**The maximum gap near the Fermi level and maximum atomic spin moment of point defects in crystals that contain nitrogen**

Using VASP 6.6.1 at the TM level, we have calculated the maximum gap near the Fermi level and maximum atomic spin moment of 6 point defects in crystals that contain nitrogen, and the table below sets them side by side. Before these calculations were made, the crystal structures had been relaxed with a different method, r2SCAN.

| crystal | crystal structure | defect | max. gap near the Fermi level (eV) | max. spin moment of an atom (μB) |
|---|---|---|---|---|
| Mg2InPN4 | Pmn2_1 | Hg-doped, cell of 64 atoms | 1.5 | 0.30 |
| Hf3N4 | I-43d | Cr-doped, cell of 28 atoms | 0.2 | 2.00 |
| MgCN2 | R-3m | close pair of Ge dopants, cell of 64 atoms | 1.6 | 0.52 |
| GaN | wurtzite | 5.56% Au | 0.8 | 0.54 |
| SiC2N4 | Pn-3m | Ga-doped, cell of 56 atoms | 4.3 | 0.05 |
| AlN | zinc blende | Ni-doped, cell of 54 atoms | 1.4 | 1.71 |

On the whole, crystals with a larger maximum atomic spin moment tend to have a smaller maximum gap near the Fermi level, although the trend is not without exceptions. Looking closely, MgCN2 (close pair of Ge dopants) and Hg-doped Mg2InPN4 do not fit the pattern. The maximum atomic spin moment is 0.52 μB for MgCN2 (close pair of Ge dopants) and 0.30 μB for Hg-doped Mg2InPN4, while the maximum gap near the Fermi level is 1.6 eV for MgCN2 (close pair of Ge dopants) and 1.5 eV for Hg-doped Mg2InPN4, so the maximum gap near the Fermi level of MgCN2 (close pair of Ge dopants) is larger. Of the crystals in the table, Cr-doped Hf3N4 has the largest maximum atomic spin moment, 2.00 μB, and Ga-doped SiC2N4 the smallest, 0.05 μB.